For 10 crystals that contain tantalum, shear modulus, bulk modulus and density were calculated with MACE-MPA-0, using MACE. The table gives the results.

| crystal | shear modulus (GPa) | bulk modulus (GPa) | density (g/cm³) |
|---|---|---|---|
| Na4Ta2NbBiO12 (I4/mmm) | 89.5 | 157.8 | 5.94 |
| TaNbIn2O8 (P2) | 63.1 | 160.3 | 6.94 |
| TaNbO4 (Pmmm) | 74.6 | 230.0 | 7.70 |
| TaNb2P3 (P-3m1) | 82.1 | 157.9 | 8.43 |
| Ta2Nb2AsP3 (Cm) | 117.8 | 207.7 | 9.30 |
| Ta3NbV2N6 (P3) | 99.2 | 293.7 | 10.59 |
| TaMo2CN2 (Amm2) | 160.3 | 402.3 | 11.05 |
| TaNbCoRu5 (Immm) | 102.5 | 259.5 | 11.96 |
| HfTa3P2C2 (P3m1) | 96.6 | 228.4 | 12.12 |
| TaMo2 (CdI2 type) | 99.5 | 295.8 | 12.55 |

Sorting by density brings out a trend. A higher density generally means a higher bulk modulus. HfTa3P2C2 and Ta3NbV2N6 go against this. HfTa3P2C2 has the higher density (12.12 g/cm³ against 10.59 g/cm³), yet its bulk modulus is lower: 228.4 GPa against 293.7 GPa.